Table: formation energy, volume per atom and net spin moment per atom of crystals of three elements

Below are the formation energy, volume per atom and net spin moment per atom of 9 crystals of three elements. All values come from PBE calculations run in VASP.

```
crystal,structure,formation energy (eV/atom),volume per atom (Å³),net moment per atom (μB)
CoNiSi,Pnma,-0.491,10.8,0.0
FeCoPd2,Cm,-0.013,13.6,1.4
Mn2GaPb2,P4/m,0.371,21.6,1.5
Ni7Cu19Rh2,P4mm,0.029,11.8,0.1
K2Ni12As7,P-6,-0.256,14.4,0.0
HfNiB4,Pbam,-0.551,8.8,0.0
La2Zn8Co,P4/mmm,-0.099,20.6,0.0
Y2Fe2Co15,R-3m,-0.112,12.7,1.4
NaFe6Ag4,Fddd,0.501,17.3,1.5
```

In general, a higher formation energy goes with a larger volume per atom in this table. The tendency does not hold for Ni7Cu19Rh2 and K2Ni12As7. Although Ni7Cu19Rh2 has a higher formation energy (0.029 eV/atom against -0.256 eV/atom), its volume per atom is smaller (11.8 Å³ against 14.4 Å³). A mean volume per atom of 11.5 Å³ is found for the 4 crystals that contain nickel. The other crystals average 17.2 Å³.

Compared with measurement, PBE usually gives slightly larger volumes and correspondingly slightly lower densities.